This table holds calculated formation energy and volume per atom for 7 crystals of space group Aem2. The calculations used r2SCAN as implemented in VASP. Unlike the other columns, the mean atomic mass follows directly from the formula.

| crystal | formation energy (eV/atom) | volume per atom (Å³) | mean atomic mass (u) |
|---|---|---|---|
| LaYMgO4 | -3.516 | 13.005 | 45.16 |
| LaLuMgO4 | -3.472 | 12.819 | 57.45 |
| Al2Ga2SbAs2P | -0.454 | 23.630 | 62.00 |
| ZnCu2GeSe4 | -0.436 | 21.811 | 72.62 |
| ZnCu2PbTe4 | -0.225 | 29.625 | 113.76 |
| CdSnAs2 | -0.177 | 28.555 | 95.24 |
| W2Si3Ge | -0.177 | 13.834 | 87.43 |

In most cases, the mean atomic mass is higher where the volume per atom is larger. Al2Ga2SbAs2P runs against this: its volume per atom is larger than that of W2Si3Ge (23.630 Å³ against 13.834 Å³), yet its mean atomic mass is lower (62.00 u against 87.43 u). Of all entries, ZnCu2PbTe4 shows the largest volume per atom (29.625 Å³) and LaLuMgO4 the smallest volume per atom (12.819 Å³).